**Point defects in crystals that contain lead and their computed outward shift of the neighbours, maximum shift of a host atom and maximum gap near the Fermi level**

Here we have 14 point defects in crystals that contain lead. Their outward shift of the neighbours, maximum shift of a host atom and maximum gap near the Fermi level were computed with PBEsol, using the unnamed code.

```
crystal,crystal structure,defect,mean outward shift of neighbours (Å),max. shift of a host atom (Å),max. gap near the Fermi level (eV)
Cd4PbS5,C2/m,"S vacancy (next to 6 Cd), cell of 29 atoms",-0.27,0.5,0.466
ZrTi2Pb3O9,Cm,"Zr-on-Pb antisite (5-fold site), cell of 30 atoms",-0.16,0.6,2.289
PbSO3,P2_1/m,"O vacancy (site 1 of 2), cell of 39 atoms",-0.16,0.2,2.194
K2Ge2Pb2O7,P-3,"O vacancy (4-fold site), cell of 25 atoms",-0.08,0.6,2.031
MgZr2PbS6,Pmm2,"Zr vacancy, cell of 29 atoms",-0.02,1.8,1.200
Mg2SnPbSe4,Pmm2,"Pb-on-Sn antisite, cell of 32 atoms",0.03,0.0,0.724
SnPbB2O6,R-3,"Pb-on-Sn antisite, cell of 40 atoms",0.09,0.1,2.028
TiSnPb2O6,P4mm,"Sn-on-Ti antisite, cell of 40 atoms",0.09,0.1,2.487
MgPb5Se4S2,P-1,"Pb vacancy (next to 6 Se), cell of 35 atoms",0.11,0.2,0.559
Pb7Te2S5,C2/m,"Pb vacancy (next to 6 S), cell of 27 atoms",0.14,0.2,0.550
MoPbO4,I4_1/a,"O vacancy, cell of 23 atoms",0.20,0.8,1.718
KNaLi6Pb2O8,P1,"Pb-on-Li antisite (site 6 of 6), cell of 36 atoms",0.27,0.5,1.133
ZrTiPb2O6,Cm,"Pb vacancy (site 1 of 2), cell of 29 atoms",0.33,0.4,2.795
Sn3PbO4,–,"Sn vacancy (site 1 of 2), sheet, cell of 31 atoms",0.34,0.4,2.105
```

For these crystals, the outward shift of the neighbours does not follow the maximum gap near the Fermi level in any consistent way. A mean outward shift of the neighbours of -0.04 Å holds for the 5 crystals that contain sulfur, while the rest average 0.12 Å. Looking at the outward shift of the neighbours, the Sn vacancy in Sn3PbO4 sits at the top with 0.34 Å, while the S vacancy in Cd4PbS5 is at the bottom with -0.27 Å.